# Elastic constant C11 and shear modulus of crystals of space group I4/mmm that contain aluminium

The values of elastic constant C11 and shear modulus in this table are calculated, not measured. They come from PET-OMat-S runs in UPET for 8 crystals of space group I4/mmm that contain aluminium.

| crystal | C11 (GPa) | shear modulus (GPa) |
|---|---|---|
| HfAl3 | 187 | 70 |
| Al3Mo2 | 191 | 69 |
| TiAl2Co2 | 197 | 71 |
| TaAl3 | 212 | 88 |
| Cr2Al | 221 | 100 |
| YAl8Ni4 | 254 | 80 |
| Al4Co2AgRu | 264 | 81 |
| Mn4Al3 | 283 | 108 |

Of all entries, Mn4Al3 shows the highest elastic constant C11 (283 GPa). The lowest elastic constant C11 belongs to HfAl3 (187 GPa). The shear modulus and the elastic constant C11 tend to rise together. Some crystals do not follow this. TaAl3 and YAl8Ni4 do not fit the tendency. The shear modulus is 88 GPa for TaAl3 and 80 GPa for YAl8Ni4. The elastic constant C11 is 212 GPa for TaAl3 and 254 GPa for YAl8Ni4, so the elastic constant C11 of TaAl3 is lower. Cr2Al too goes against the tendency when set beside Al4Co2AgRu. It has the higher shear modulus of the two, 100 GPa compared with 81 GPa for Al4Co2AgRu. Its elastic constant C11, 221 GPa, is lower than the 264 GPa found for Al4Co2AgRu.